This table covers 9 crystals of four elements. The columns give minimum optical phonon frequency, elastic constant C11 and maximum zone-centre phonon frequency without LO shift, calculated with SevenNet-l3i5 using SevenNet.

```
crystal,structure,min. optical phonon at Γ (cm⁻¹),C11 (GPa),"max. phonon at Γ, no LO shift (cm⁻¹)"
BaCeO2F2,R3m,58,91.4,585
RbKNb2O6,P4/mmm,-241,305.8,774
SrTiAl2O6,P4/mmm,-370,314.1,984
GaNiCuAg,F-43m,136,132.1,181
LiNiBrO6,P312,79,180.9,634
Mn6NiIrN2,Fm-3m,-61,132.7,546
EuAl9CoPd,P-6m2,30,123.3,449
ZrHfIn2Si2,P-3m1,-78,89.0,220
Cr6CoRuN2,P4/mmm,-89,452.9,875
```

The highest elastic constant C11 belongs to Cr6CoRuN2. The lowest belongs to ZrHfIn2Si2. As a tendency, a higher elastic constant C11 goes with a higher maximum zone-centre phonon frequency without LO shift. GaNiCuAg and BaCeO2F2 go against the tendency. The elastic constant C11 is higher for GaNiCuAg, at 132.1 GPa against 91.4 GPa. Its maximum zone-centre phonon frequency without LO shift is still lower, at 181 cm⁻¹ against 585 cm⁻¹. The elastic constant C11 hardly separates GaNiCuAg (132.1 GPa) from Mn6NiIrN2 (132.7 GPa). The maximum zone-centre phonon frequency without LO shift does, at 181 cm⁻¹ and 546 cm⁻¹.

Negative frequencies in the phonon table stand for imaginary frequencies. An imaginary frequency means the structure is not stable in this form.